Here is what I got for 6 films with (11-20) faces that contain oxygen. The table lists their mean nearest-neighbour distance and electron affinity, all calculated with PBEsol in CP2K.

```
crystal,crystal structure,film,mean nearest-neighbour distance (Å),electron affinity (eV)
CdO(11-20),wurtzite,7.3 Å,2.14,5.3
SrTa2O6(11-20),P-31m,10.6 Å,1.97,3.5
Rb3Sr3Se2C3O7F3(11-20),–,"8 Å, Se at the surface",1.89,2.2
Rb3Sr3C3S2O7F3(11-20),–,"8 Å, S at the surface",1.88,2.0
RbSrCO3F(11-20),–,"8 Å, O at the surface",1.84,1.7
MgO2(11-20),R-3m,4.8 Å,1.67,2.6
```

The mean nearest-neighbour distance ranges from 1.67 Å for MgO2(11-20) up to 2.14 Å for CdO(11-20). Crystals with a larger electron affinity mostly have a larger mean nearest-neighbour distance as well, though not in every case. It doesn't hold for every pair. For MgO2(11-20) I get an electron affinity of 2.6 eV and a mean nearest-neighbour distance of 1.67 Å, for Rb3Sr3C3S2O7F3(11-20) an electron affinity of 2.0 eV and a mean nearest-neighbour distance of 1.88 Å, so MgO2(11-20) has the larger electron affinity but its mean nearest-neighbour distance is smaller.